# Maximum zone-centre phonon frequency without LO shift and volume per atom of crystals that contain lead

This table reports calculated maximum zone-centre phonon frequency without LO shift and volume per atom for 9 crystals that contain lead. The calculations were made with SevenNet-l3i5 in SevenNet. Unlike the other columns, the mean atomic mass was not calculated but derived from the formula of each crystal.

```
crystal      structure  max. phonon at Γ, no LO shift (cm⁻¹)  volume per atom (Å³)  mean atomic mass (u)
SrHf2PbO6        I-42m                                   776                  14.1                 74.78
CeAl2PbO6          R32                                   702                  11.1                 49.73
SrTi2PbO6        I-42m                                   780                  12.4                 48.65
YNbPb2O6        P4/mmm                                   763                  15.3                 69.22
BaSrPb2S6        I-42m                                   508                  29.4                 83.17
TiPbSeO2          Pmm2                                   785                  18.6                 73.21
IrPb            P6/mmm                                   142                  22.1                199.71
Zn3PbTe2Se2         Pm                                   196                  29.6                102.06
GePb5Se2S4        C2/m                                   214                  26.9                116.23
```

The maximum zone-centre phonon frequency without LO shift is highest for TiPbSeO2 and lowest for IrPb, with values of 785 cm⁻¹ and 142 cm⁻¹. The table shows a general trend of lower mean atomic masses in crystals with higher maximum zone-centre phonon frequencies without LO shift.

The tendency does not hold for SrHf2PbO6 and CeAl2PbO6. The maximum zone-centre phonon frequency without LO shift is 776 cm⁻¹ for SrHf2PbO6 and 702 cm⁻¹ for CeAl2PbO6, so it is higher for SrHf2PbO6, whereas the mean atomic mass of SrHf2PbO6 (74.78 u) is higher than that of CeAl2PbO6 (49.73 u). Taking the 5 crystals that contain oxygen as a group, I obtain a mean maximum zone-centre phonon frequency without LO shift of 761 cm⁻¹, against 265 cm⁻¹ for all other entries.